Here are 18 point defects in crystals that contain oxygen. For each one we give the maximum gap near the Fermi level and maximum atomic spin moment, calculated with HSE06 in the unnamed code. We did not relax the structures with the same method. That step was done with PBEsol.

| crystal | crystal structure | defect | max. gap near the Fermi level (eV) | max. spin moment of an atom (μB) |
|---|---|---|---|---|
| AlInCu2O4 | C2/m | In vacancy, −0.5% biaxial strain in the (001) plane, cell of 31 atoms | 1.2 | 0.38 |
| Zn5CdO6 | P3m1 | Ag-doped, cell of 48 atoms | 1.2 | 0.27 |
| CaZnO2 | P3m1 | Cu-doped, cell of 48 atoms | 1.4 | 0.62 |
| MgMn4O6 | P-1 | Ru-doped, cell of 33 atoms | 1.4 | 3.96 |
| YBi2BrO4 | P4/mmm | S-doped, cell of 32 atoms | 1.5 | 0.60 |
| AlFeO3 | R32 | Mn-doped, cell of 40 atoms | 1.9 | 3.93 |
| GeO2 | rutile | 12.5% Fe | 2.1 | 1.75 |
| Ba2ZrTiO6 | Fm-3m | O vacancy, cell of 39 atoms | 2.2 | 0.17 |
| MgTaNbO6 | P-42_1m | Mg-on-Ta antisite, cell of 36 atoms | 3.1 | 0.64 |
| Si3GeO8 | Cmmm | N-doped, cell of 48 atoms | 3.1 | 0.61 |
| SiGeSn2O8 | P2 | In-doped, cell of 48 atoms | 3.3 | 0.16 |
| SrTiGeO5 | P2_1/c | Ga-doped, cell of 32 atoms | 3.4 | 0.56 |
| ScAl3O6 | R3 | N-doped, cell of 40 atoms | 3.6 | 0.60 |
| LiAlO2 | P4_12_12 | Sn-doped, cell of 32 atoms | 3.7 | 0.13 |
| Lu2O3 | Ia-3 | Lu vacancy (site 2 of 2), cell of 39 atoms | 4.8 | 0.36 |
| GdTaO4 | C2/c | 6.25% F | 4.8 | 6.94 |
| AlPO4 | I-4 | Al-on-P antisite, −1.5% biaxial strain in the (001) plane, cell of 48 atoms | 5.1 | 0.40 |
| SiO2 | C222_1 | B-doped, cell of 36 atoms | 6.1 | 0.25 |

In this table, the maximum gap near the Fermi level and the maximum atomic spin moment show no clear relation. The mean maximum gap near the Fermi level is 4.2 eV for the 3 crystals that contain silicon. It is 2.8 eV for all the others.